The table below covers 11 crystals that contain gallium. Its columns give the band gaps. None of these values was measured. They come from MS2 calculations in GPAW. The geometry of each crystal was relaxed earlier, using PBEsol. The column for mean atomic mass needs no calculation. The formula gives it directly.

\begin{tabular}{lrr}
\hline
crystal & band gap (eV) & mean atomic mass (u) \\
\hline
BeGaCo2 (Heusler) & 0.0 & 49.15 \\
Al2GaTl (P2/m) & 0.0 & 82.02 \\
TaVBe2Ga2 (P-6m2) & 0.0 & 64.89 \\
Sc4ZnGa2Ru (R-3m) & 0.0 & 60.72 \\
Ga2CuO4 (spinel) & 0.0 & 38.14 \\
GaCo3SnS2 (R-3m) & 0.2 & 61.34 \\
ScGaCu2O4 (P-3m1) & 1.0 & 38.22 \\
Al3Ga2InN6 (P3m1) & 1.3 & 34.94 \\
Al3GaAs2P2 (Pm) & 1.7 & 45.31 \\
AlGaO3 (Cm) & 3.4 & 28.94 \\
AlGaO3 (R3c) & 4.2 & 28.94 \\
\hline
\end{tabular}

Crystals with a larger band gap tend to have a lower mean atomic mass. Compare GaCo3SnS2 with Ga2CuO4. The band gap is 0.2 eV for GaCo3SnS2 and 0.0 eV for Ga2CuO4. By the tendency, you would expect the opposite of what we find: the mean atomic mass of GaCo3SnS2 is higher, 61.34 u against 38.14 u. Among the crystals that contain aluminium, 5 in all, the mean band gap is 2.1 eV. Among the others it is 0.2 eV.